I have now computed maximum atomic spin moments for 12 crystals that contain vanadium with PBEsol+U, running VASP, and the results are collected in the following table. All structures were relaxed beforehand with PBEsol, and I kept them fixed for the calculations reported here. The mean atomic mass column is taken from the formulas and not from any of the runs.

\begin{tabular}{lrr}
\hline
crystal & max. spin moment of an atom (μB) & mean atomic mass (u) \\
\hline
HfVO4 (P2\_1/c) & 1.011 & 48.9 \\
Ti3VO8 (C222) & 1.038 & 26.9 \\
TiVO4 (I-4m2) & 1.109 & 27.1 \\
VO2 (rutile) & 1.156 & 27.6 \\
TaVSe5 (I4mm) & 1.518 & 89.5 \\
HfVSe4 (P2\_1/c) & 1.779 & 90.9 \\
VSbO4 (I-4m2) & 1.845 & 39.4 \\
V2O3 (R-3c) & 1.946 & 30.0 \\
Sr2VCrO6 (P4/mmm) & 2.498 & 37.4 \\
VFeO4 (Cmmm) & 4.096 & 28.5 \\
V2Mn2O7 (C2/m) & 4.474 & 29.4 \\
VMn2PO7 (Cm) & 4.544 & 27.6 \\
\hline
\end{tabular}

The maximum atomic spin moment ranges from 1.011 μB for HfVO4 to 4.544 μB for VMn2PO7. I looked for a trend between maximum atomic spin moment and mean atomic mass but found none that is clear in these data.